**Calculated substitution energy and change in volume per atom of point defects in crystals that contain phosphorus**

The following table reports calculated substitution energy and change in volume per atom for 10 point defects in crystals that contain phosphorus, obtained with PET-OMat-S in UPET.

```
crystal	crystal structure	defect	substitution energy (eV)	change in volume (%)
MoP2	Cmc2_1	Ag-doped, cell of 36 atoms	3.5	1.675
Al5In3P8	Cm	Hg-doped, cell of 32 atoms	2.1	1.431
TaNbP2	Imm2	Ge-doped, +0.5% biaxial strain in the (010) plane, cell of 36 atoms	1.8	0.574
Al3AsP2	Imm2	Cd-doped, cell of 30 atoms	1.5	1.572
GaInP2	P3m1	Pb-doped, cell of 36 atoms	1.3	0.927
Al3AsPN	Imm2	Ge-doped, cell of 30 atoms	1.1	0.064
GaP	wurtzite	Si-doped, +0.75% biaxial strain in the (0001) plane, cell of 36 atoms	0.7	-0.352
Al3SbAsP	P3m1	Ge-doped, +2.4% biaxial strain in the (0001) plane, cell of 24 atoms	0.6	-0.324
SrCd2AsP	P4mm	Au-doped, cell of 30 atoms	0.2	-0.529
InPt5P	P4/mmm	Al-doped, cell of 28 atoms	-1.1	-1.261
```

For the majority of entries, a crystal whose change in volume per atom is larger than that of another also has a higher substitution energy. Comparing Cd-doped Al3AsP2 and Hg-doped Al5In3P8 shows a deviation from this behaviour, since Cd-doped Al3AsP2 combines a larger change in volume per atom (1.572 % against 1.431 %) with a substitution energy that is lower (1.5 eV against 2.1 eV). With a change in volume per atom of 1.675 %, Ag-doped MoP2 stands at the upper end of the range, while Al-doped InPt5P, at -1.261 %, marks the lower end.

Defect energies are reported for neutral defects, taking the pure elements as the source and sink of exchanged atoms.